## Calculated mean nearest-neighbour distance, shear modulus and Poisson's ratio of crystals that contain silver

The table covers 12 crystals that contain silver. Its columns give the mean nearest-neighbour distance, shear modulus and Poisson's ratio. Every value comes from a calculation with PET-OMat-S in UPET.

| crystal | structure | mean nearest-neighbour distance (Å) | shear modulus (GPa) | Poisson's ratio |
|---|---|---|---|---|
| YCoAgB2 | I-4m2 | 2.1904 | 74.94 | 0.2870 |
| Nb3Co6AgW3 | Cm | 2.4910 | 94.44 | 0.3033 |
| Ga4Ag2As2SeS3 | C2 | 2.4257 | 25.03 | 0.3073 |
| Ga2AgAsS2 | I-4m2 | 2.4164 | 25.98 | 0.3082 |
| Co6AgIr | P-6m2 | 2.5077 | 70.01 | 0.3161 |
| Al2CuAg | P-6m2 | 2.6399 | 34.40 | 0.3486 |
| Sc2CuAg | Heusler | 2.9022 | 27.27 | 0.3487 |
| TiCoCuAg | P4mm | 2.5645 | 35.61 | 0.3702 |
| Li3MgAg4 | Im-3m | 2.7981 | 12.90 | 0.3723 |
| Ga2Cu3Ag | P3m1 | 2.6185 | 21.22 | 0.3986 |
| AlCu2Ag | F-43m | 2.6292 | 24.90 | 0.4001 |
| CoAgAu2 | C2/m | 2.7319 | 25.30 | 0.4010 |

Nb3Co6AgW3 has the highest shear modulus in the table, at 94.44 GPa. Li3MgAg4 has the lowest, at 12.90 GPa. In most pairs of crystals, the one with the higher Poisson's ratio has the lower shear modulus. Check TiCoCuAg and Ga4Ag2As2SeS3 for yourself. TiCoCuAg has the higher Poisson's ratio (0.3702, against 0.3073 for Ga4Ag2As2SeS3), yet its shear modulus (35.61 GPa) is higher than that of Ga4Ag2As2SeS3 (25.03 GPa). CoAgAu2 and Li3MgAg4 form another exception. CoAgAu2 has the higher Poisson's ratio, 0.4010 against 0.3723. Its shear modulus is nonetheless higher, 25.30 GPa against 12.90 GPa.